**Computed net spin moment per atom and density of crystals that contain titanium**

Listed below are 9 crystals that contain titanium with their net spin moment per atom and density, all calculated with r2SCAN in VASP 6.6.1.

```
crystal,structure,net moment per atom (μB),density (g/cm³)
La2TiFeO6,Fm-3m,0.40,6.54
Ti2CrSiC4,P3m1,0.25,3.90
TiSbO3,R3m,0.20,5.28
HfTi2WO8,Imm2,0.17,7.23
TiTaO4,P-42_1m,0.17,7.14
Ba4TiRuO8,Cmmm,0.14,6.36
TiTaO4,Cmmm,0.14,7.21
Hf2TiVO8,Cm,0.08,6.17
TiNbSiGeO8,I-4m2,0.08,4.80
```

In this set, knowing the density of a crystal says little about its net spin moment per atom. HfTi2WO8 has the highest density in the table, at 7.23 g/cm³, and Ti2CrSiC4 the lowest, at 3.90 g/cm³.